Using Quantum ESPRESSO at the PBEsol level, we calculated the work function, mean nearest-neighbour distance, surface energy and density of states near the Fermi level of 8 films with (10-11) faces. The table summarizes the results.

\begin{tabular}{lrrrrrr}
\hline
crystal & crystal structure & film & work function (eV) & mean nearest-neighbour distance (Å) & surface energy (J/m²) & DOS within 0.2 eV of the Fermi level (states/eV per atom) \\
\hline
Rh(10-11) & hcp & 6.2 Å & 5.2 & 2.620 & 2.5 & 1.765 \\
MoB2(10-11) & P6/mmm & 8.2 Å & 5.0 & 1.897 & 1.4 & 0.498 \\
CdIr4(10-11) & R-3m & 7.1 Å & 4.9 & 2.628 & 2.5 & 1.244 \\
Ta2VN3(10-11) & P-62m & 7.2 Å & 4.0 & 1.948 & 2.7 & 0.495 \\
Ti2O3(10-11) & R-3c & 8.3 Å & 3.5 & 1.903 & 1.8 & 0.446 \\
LaAu2(10-11) & P6/mmm & 13.5 Å & 3.4 & 2.852 & 0.8 & 0.820 \\
Li3In2(10-11) & R-3m & 7.8 Å & 3.2 & 2.872 & 0.8 & 0.424 \\
Ca2N(10-11) & R-3m & 9.1 Å & 2.4 & 2.331 & 0.7 & 0.376 \\
\hline
\end{tabular}

In most cases, the work function is larger where the surface energy is higher. The trend does not hold for Ta2VN3(10-11) and MoB2(10-11). Although the surface energy of Ta2VN3(10-11) is higher (2.7 J/m² versus 1.4 J/m²), its work function, 4.0 eV, is smaller than that of MoB2(10-11), 5.0 eV.